# Calculated linear thermal expansion coefficient at 300 K and lattice parameter a of crystals of space group P-4m2 that contain sulfur

The table lists the linear thermal expansion coefficient at 300 K and lattice parameter a of 11 crystals of space group P-4m2 that contain sulfur, calculated with PET-OMAD-S in UPET.

```
crystal	linear thermal expansion at 300 K (×10⁻⁶/K)	a (Å)
Zn4Se3S	7.3	3.935
Zn2SeS	7.0	3.886
Be2SeS	6.8	3.527
ZnBeS2	6.2	3.586
MgZnS2	5.0	3.883
ZnCd3S4	5.0	4.018
ZnCd2HgS4	4.5	4.024
Cd2SeS	4.3	4.209
Cd4Se3S	3.5	4.256
Cd3HgS4	3.4	4.132
MgHgS2	2.9	4.106
```

As a rule, a larger lattice parameter a goes with a smaller linear thermal expansion coefficient at 300 K, though the pattern is not strict. The trend does not hold everywhere. Compared with ZnBeS2, Zn4Se3S has a larger lattice parameter a (3.935 Å against 3.586 Å), but its linear thermal expansion coefficient at 300 K is larger (7.3 ×10⁻⁶/K against 6.2 ×10⁻⁶/K). Zn2SeS and MgZnS2 have nearly the same lattice parameter a (3.886 Å and 3.883 Å) but clearly different values of the linear thermal expansion coefficient at 300 K: 7.0 ×10⁻⁶/K and 5.0 ×10⁻⁶/K. The largest linear thermal expansion coefficient at 300 K in the table belongs to Zn4Se3S (7.3 ×10⁻⁶/K), the smallest to MgHgS2 (2.9 ×10⁻⁶/K).